# Computed values of energy above the bulk and layer spacing for sheets that contain sulfur

For this report, the energy above the bulk and layer spacing of 12 sheets that contain sulfur were calculated with LDA using CP2K 2026.2, and the results are collected in the following table.

| crystal | form | energy above the bulk (J/m²) | layer spacing (Å) |
|---|---|---|---|
| PbSnS2 | 3 layers | 0.50 | 5.65 |
| Bi2Te2S | 3 layers | 0.47 | 9.59 |
| YBiSe2S | 3 layers | 0.41 | 9.28 |
| MoS2 | 4 layers | 0.38 | 5.93 |
| MoSeS | 3 layers | 0.38 | 6.19 |
| Sb4Se3S3 | 2 layers | 0.34 | 5.72 |
| Ti2SeS3 | 2 layers | 0.33 | 5.88 |
| TiSeS | 3 layers | 0.31 | 5.72 |
| GeSeS | 3 layers | 0.23 | 5.78 |
| SiSnTe2S2 | 2 layers | 0.22 | 6.26 |
| SnS2 | 2 layers | 0.22 | 5.65 |
| GaInS2 | 2 layers | 0.18 | 7.83 |

For these crystals, the energy above the bulk and the layer spacing vary without any clear connection to each other. At 0.50 J/m², the energy above the bulk of PbSnS2 is the highest in the table, whereas GaInS2 has the lowest energy above the bulk, with 0.18 J/m².